Sheets that contain sulfur and their calculated band gap and mean nearest-neighbour distance

The following table covers 10 sheets that contain sulfur. Their band gap and mean nearest-neighbour distance are not measured values but results of PBE+D3(BJ) calculations that I carried out with VASP.

\begin{tabular}{lrrr}
\hline
crystal & form & band gap (eV) & mean nearest-neighbour distance (Å) \\
\hline
Sn5Se7S3 & single layer & 0.81 & 2.659 \\
In2SeS & parallel, Se over a hollow & 1.16 & 2.599 \\
GaIn5Se4S2 & 2 layers & 1.16 & 2.550 \\
HfPtSe3S & 4 layers & 0.33 & 2.511 \\
HfNbS4 & 4 layers & 0.00 & 2.485 \\
GaTlS2 & single layer & 1.14 & 2.484 \\
Pt3SnSe6S2 & 2 layers & 0.63 & 2.482 \\
NbS2 & parallel, S over a hollow & 0.00 & 2.468 \\
NbPtSnS6 & single layer & 0.00 & 2.430 \\
GaCuTeS & single layer & 0.00 & 2.372 \\
\hline
\end{tabular}

The mean nearest-neighbour distance is largest for Sn5Se7S3 and smallest for GaCuTeS, with values of 2.659 Å and 2.372 Å. The table shows a general trend of larger band gaps in crystals with larger mean nearest-neighbour distances. Compared with GaIn5Se4S2, Sn5Se7S3 has a larger mean nearest-neighbour distance, 2.659 Å against 2.550 Å. Its band gap, however, is smaller: 0.81 eV for Sn5Se7S3 and 1.16 eV for GaIn5Se4S2. HfPtSe3S and GaTlS2 form another exception. In my results the mean nearest-neighbour distance of HfPtSe3S is 2.511 Å and that of GaTlS2 is 2.484 Å, making it the larger mean nearest-neighbour distance of the two. The band gap of HfPtSe3S, however, is 0.33 eV, which is smaller than the 1.14 eV found for GaTlS2.